Maximum atomic spin moments, computed for crystals of space group P4_2/mnm

Values of maximum atomic spin moments for 9 crystals of space group P4_2/mnm are given below. They were computed with VASP using r2SCAN. Input structures: relaxed with PBE+U. The column for mean atomic mass is computed from the formula alone.

| crystal | mean atomic mass (u) | max. spin moment of an atom (μB) |
|---|---|---|
| VIr2O6 | 59 | 1.22 |
| Cs2Zn2Co4O7 | 50 | 2.58 |
| Cs2K4Mn2O5 | 47 | 4.22 |
| Na2Mn4Zn2O7 | 34 | 4.34 |
| FeCu2F6 | 33 | 4.17 |
| Fe2CuF6 | 32 | 3.82 |
| K4Na2Ni2O5 | 31 | 1.39 |
| Cr2SO6 | 26 | 2.74 |
| NaLi2FeO3 | 20 | 2.76 |

Mean atomic mass and maximum atomic spin moment show no clear relation in this table.